We calculated the distance to the site's neighbours and change in volume per atom of 16 point defects in crystals that contain tellurium with PET-OMat-S+D3(BJ), running UPET, and the values are set out in the table below.

```
crystal,crystal structure,defect,mean distance to neighbours (Å),change in volume (%)
MgTe,I4/mmm,"6.25% Sb, +1.5% biaxial strain in the (001) plane",3.021,0.7
Sb2Te2Se,R-3m,7.14% Ti,2.718,-0.6
Cd5Te4S,R3m,8.33% Sb,2.734,-0.2
ScSbTeSe2,R3m,"S-doped, cell of 35 atoms",2.490,-1.0
Ga3TlGe4Te4,Cm,"Sn-doped, cell of 24 atoms",2.786,1.8
W2TeSe2S,P3m1,25% Br,2.723,1.3
WMoTeSe3,P3m1,16.7% In,2.698,2.0
BiSb3Te6,P1,"As-doped, cell of 30 atoms",3.003,-1.9
BiTe,P-3m1,16.7% Se,3.162,-2.4
WMoTe2S2,P3m1,25% Br,2.711,2.8
Zn3HgTe4,Amm2,25% Sb,2.677,-1.2
Zn3Te2Se,I-4m2,"As-doped, cell of 30 atoms",2.382,-1.4
Mo2TeSe2S,P3m1,25% As,2.555,-0.9
WMoTe2Se2,P3m1,"S-doped, cell of 24 atoms",2.416,-1.6
Sb2Te3,R-3m,"Mg-doped, cell of 35 atoms",2.965,-1.2
GaInTe2,P-6m2,25% Pb,3.055,1.3
```

In this table, knowing the distance to the site's neighbours of a crystal said little about its change in volume per atom. Crystals that contain selenium, of which there were 7, had a mean distance to the site's neighbours of 2.569 Å, compared with 2.902 Å for all others. The distance to the site's neighbours ranged from 2.382 Å for As-doped Zn3Te2Se to 3.162 Å for BiTe with 16.7% Se. For WMoTeSe3 with 16.7% In and Zn3HgTe4 with 25% Sb, the distance to the site's neighbours was almost the same (2.698 Å and 2.677 Å), while the change in volume per atom was not (2.0 % and -1.2 %).